Elastic constant C13 and longitudinal speed of sound across crystals of four elements

What follows is a table of 9 crystals of four elements. The elastic constant C13 and longitudinal speed of sound in it were calculated at the PBEsol level with VASP.

| crystal | C13 (GPa) | longitudinal speed of sound (km/s) |
|---|---|---|
| Y2Sc4InN7 (I4mm) | 112.85 | 8.059 |
| TaMo2CN2 (P-6m2) | 187.10 | 7.917 |
| YScInN3 (I4mm) | 121.13 | 7.193 |
| ZrHf2C2N (P3m1) | 137.56 | 6.849 |
| Sr2NiCuP2 (P-6m2) | 39.85 | 5.343 |
| TiPbSeO2 (P4mm) | 74.11 | 4.605 |
| In4SbAsP2 (P-42m) | 44.39 | 4.140 |
| SnPb4Se3S2 (R-3m) | 43.76 | 3.573 |
| GaIn2Bi2P (I-4m2) | 35.83 | 3.283 |

- In this set, Y2Sc4InN7 has the highest longitudinal speed of sound, 8.059 km/s, and GaIn2Bi2P the lowest, 3.283 km/s.
- There is a general tendency for the longitudinal speed of sound to be higher when the elastic constant C13 is higher, but it is a tendency, not a strict rule.
- ZrHf2C2N and Y2Sc4InN7 go against the trend. The elastic constant C13 is higher for ZrHf2C2N (137.56 GPa versus 112.85 GPa), but the longitudinal speed of sound of ZrHf2C2N (6.849 km/s) is lower than that of Y2Sc4InN7 (8.059 km/s).
- Averaged over the 4 crystals that contain nitrogen, the longitudinal speed of sound comes to 7.505 km/s, compared with 4.189 km/s for the remaining ones.